**Densities of states near the Fermi level for a set of crystals that contain aluminium**

Listed below are the densities of states near the Fermi level of 15 crystals that contain aluminium, as calculated with optB88-vdW in CP2K. All structures were first relaxed with r2SCAN, and these relaxed structures were used here. Of the listed quantities, only the mean atomic mass is not a calculated result, since the formula fixes it.

```
crystal	structure	mean atomic mass (u)	DOS within 0.2 eV of the Fermi level (states/eV per atom)
TaAl5Rh4	P4/mmm	72.8	0.31
Nb6AlSnC2	Fm-3m	72.7	1.50
Ti2AlRu3	P4/mmm	71.0	0.41
Al3Cu3Ru4	Cm	67.6	0.89
Al3Ni2Pt	Fmm2	65.6	0.40
Al4CuPt	R-3m	61.1	0.35
SrMg2AlIn	I4mm	55.6	0.53
V3Al2WC2	P3m1	51.8	0.56
Ti6AlSnC2	Fm-3m	45.7	0.74
Nb3AlCN3	Pmm2	45.0	0.34
Al3CoNiCu	Amm2	43.7	0.42
Ti4Al3Ga	Cmmm	42.8	0.84
Sc2Al	P6_3/mmc	39.0	1.36
Ti4Al3Si	Cmmm	37.6	0.73
Al4PN3	P3m1	22.6	0.04
```

The highest density of states near the Fermi level in the table belongs to Nb6AlSnC2, at 1.50 states/eV per atom, and the lowest to Al4PN3, at 0.04 states/eV per atom. Sorting the entries by density of states near the Fermi level does not put them in any recognisable order of mean atomic mass. As with any set of calculations of this kind, it remains open whether every crystal can be made. Some are known only on paper.